Change in volume per atom and distance to the site's neighbours of point defects in crystals that contain gold from calculation

I ran PET-OMat-S calculations in UPET 0.3.1 for 12 point defects in crystals that contain gold, and the table gives the change in volume per atom and distance to the site's neighbours that came out of them.

| crystal | crystal structure | defect | change in volume (%) | mean distance to neighbours (Å) |
|---|---|---|---|---|
| AlAuO2 | R-3m | N-doped, cell of 28 atoms | -0.19 | 1.94 |
| InAuGe2N4 | I-4 | Zn-doped, cell of 32 atoms | -1.06 | 2.16 |
| Be5Au | F-43m | 2.5% Si | 2.02 | 2.22 |
| LaAu2Si2 | I4/mmm | Pt-doped, cell of 25 atoms | -0.70 | 2.50 |
| AuSb2 | Pa-3 | Si-doped, cell of 24 atoms | -1.97 | 2.59 |
| MgTiAu2Ge2 | R3m | 12.5% Sb | 1.85 | 2.77 |
| CuAu2Sn3 | P-31m | 12.5% Ga | 0.13 | 2.84 |
| AuPt3 | Cmmm | 8.33% Ag | 0.81 | 2.86 |
| Cu2AuSn3 | Cm | 5.56% Pb | 0.47 | 2.88 |
| AuPt | WC type | Hg-doped, cell of 36 atoms | 0.41 | 2.89 |
| InAu2Sb | Pmmn | 25% Pb | 1.60 | 3.03 |
| ThAu | Cmcm | Zr-doped, cell of 24 atoms | -1.85 | 3.05 |

Knowing the change in volume per atom of a crystal in this table tells me little about its distance to the site's neighbours. The distance to the site's neighbours ranges from 1.94 Å for N-doped AlAuO2 to 3.05 Å for Zr-doped ThAu.